Computed gap between filled and empty levels and maximum atomic spin moment across point defects in crystals that contain silicon

This table covers 6 point defects in crystals that contain silicon. It shows gap between filled and empty levels and maximum atomic spin moment. Each value is an AM05 result from SIESTA 5.4.2. The structures were relaxed beforehand with PBEsol, a different method.

```
crystal	crystal structure	defect	gap between filled and empty levels (eV)	max. spin moment of an atom (μB)
SiO2	C2/c	8.33% N	0.4	0.70
SiGeO4	Cmmm	12.5% N, +2% biaxial strain in the (001) plane	0.0	0.80
YNbSi2O8	I-4	N-doped, cell of 24 atoms	0.7	0.60
CaFeSi2O6	C2/c	4.17% N	0.1	3.75
Si3Ge3N8	Pm	6.25% Se	0.0	0.30
Ge2SiN4	P2_1/m	Si vacancy, cell of 27 atoms	0.0	0.82
```

A mean gap between filled and empty levels of 0.0 eV holds for the 3 crystals that contain germanium. The remaining crystals average 0.4 eV. Knowing the maximum atomic spin moment of a crystal here does not help predict its gap between filled and empty levels.